Calculations with PET-OMat-S in UPET gave the density and volume per atom of 15 crystals that contain barium. The table shows the results. The mean atomic mass is set by the formula of each crystal. The calculations do not affect it.

| crystal | structure | mean atomic mass (u) | density (g/cm³) | volume per atom (Å³) |
|---|---|---|---|---|
| Ba3Zn2As4 | C2/m | 93.6 | 5.377 | 28.91 |
| BaCl2 | Pnma | 69.4 | 3.742 | 30.80 |
| BaFe2P2 | I4/mmm | 62.2 | 5.708 | 18.09 |
| BaMo2O6 | P-31m | 47.2 | 4.901 | 16.01 |
| BaTi2SnO6 | P4/mmm | 44.8 | 5.843 | 12.73 |
| Ba2TaBiO6 | P4/mmm | 76.1 | 7.729 | 16.34 |
| BaZrAl4Au4 | P4mm | 112.4 | 8.982 | 20.79 |
| BaHfN2 | R3m | 86.0 | 7.069 | 20.19 |
| BaSnB2O6 | R-3 | 37.4 | 4.618 | 13.44 |
| BaSrTiSnO6 | I-4 | 48.8 | 6.004 | 13.48 |
| RbKBa6 | P-6m2 | 118.6 | 2.867 | 68.67 |
| Ba4Br6O | P6_3mc | 95.0 | 4.487 | 35.15 |
| BaSn2PbO6 | Amm2 | 67.8 | 7.752 | 14.52 |
| BaSn2PbO6 | P4/mmm | 67.8 | 7.828 | 14.38 |
| BaAgAs | P6_3/mmc | 106.7 | 6.210 | 28.53 |

The volume per atom and the mean atomic mass tend to rise together. A larger volume per atom usually goes with a higher mean atomic mass. An exception is BaCl2. Its volume per atom of 30.80 Å³ is larger than the 20.79 Å³ of BaZrAl4Au4. Its mean atomic mass of 69.4 u is lower than the 112.4 u of BaZrAl4Au4. We can split the table in two. The 5 crystals that contain tin average 13.71 Å³ in volume per atom. The others average 28.35 Å³.